Density of states near the Fermi level and Fermi velocity for crystals with the hcp structure

This page collects calculated density of states near the Fermi level and Fermi velocity for 7 crystals with the hcp structure. The calculations used WC as implemented in FLEUR. Before these calculations, all structures had been relaxed with r2SCAN.

\begin{tabular}{lrr}
\hline
crystal & DOS within 0.2 eV of the Fermi level (states/eV per atom) & mean Fermi velocity (×10⁵ m/s) \\
\hline
Cd & 0.225 & 14.1 \\
Cu & 0.329 & 9.5 \\
In & 0.465 & 13.3 \\
Sn & 0.532 & 12.1 \\
Ti & 1.166 & 2.6 \\
Lu & 1.710 & 3.1 \\
La & 2.046 & 3.2 \\
\hline
\end{tabular}

La has the highest density of states near the Fermi level, at 2.046 states/eV per atom. Cd has the lowest, at 0.225 states/eV per atom. Sorting by Fermi velocity roughly reverses the order by density of states near the Fermi level: a higher Fermi velocity mostly goes with a lower density of states near the Fermi level. The tendency does not hold for La and Ti. With a Fermi velocity of 3.2 ×10⁵ m/s against 2.6 ×10⁵ m/s, La still has a density of states near the Fermi level of 2.046 states/eV per atom, which is higher than the 1.166 states/eV per atom of Ti.